For 13 crystals that contain iodine we have calculated the band gaps with HSE06, using VASP, and the results are collected in the following table. The structures used here are not relaxed with the present method but had been relaxed earlier with PBE. The mean atomic mass needs no calculation of this kind, since the formula determines it.

| crystal | structure | mean atomic mass (u) | band gap (eV) |
|---|---|---|---|
| Sr2H3I | P-3m1 | 50.9 | 2.98 |
| K2ReICl5 | I4mm | 63.2 | 2.72 |
| K3ScI6 | Fm-3m | 92.4 | 3.56 |
| BaLi2I4 | P-42m | 94.1 | 4.68 |
| CuI | zinc blende | 95.2 | 2.59 |
| LiCu2SbI6 | P4/m | 101.7 | 0.43 |
| In2AgAuI2N2 | C2 | 102.0 | 0.69 |
| BaYbPI | R3m | 117.1 | 2.14 |
| Rb2HgPdI6 | I4/mmm | 123.9 | 1.61 |
| Rb2InAuI6 | Fm-3m | 124.4 | 0.00 |
| Cs2GePbI6 | P4/mmm | 130.7 | 1.46 |
| CuAuHgI4 | P222 | 138.4 | 1.36 |
| Hg2AsI | P3m1 | 150.8 | 0.00 |

Among the 3 crystals that contain gold, the mean band gap is 0.68 eV. The remaining crystals have a mean of 2.22 eV. The mean atomic mass tends to run against the band gap. Crystals whose band gap is larger mostly show a lower mean atomic mass, though not in every case. Rb2HgPdI6 is an exception: its band gap is larger than that of LiCu2SbI6 (1.61 eV against 0.43 eV), yet its mean atomic mass is higher, 123.9 u against 101.7 u.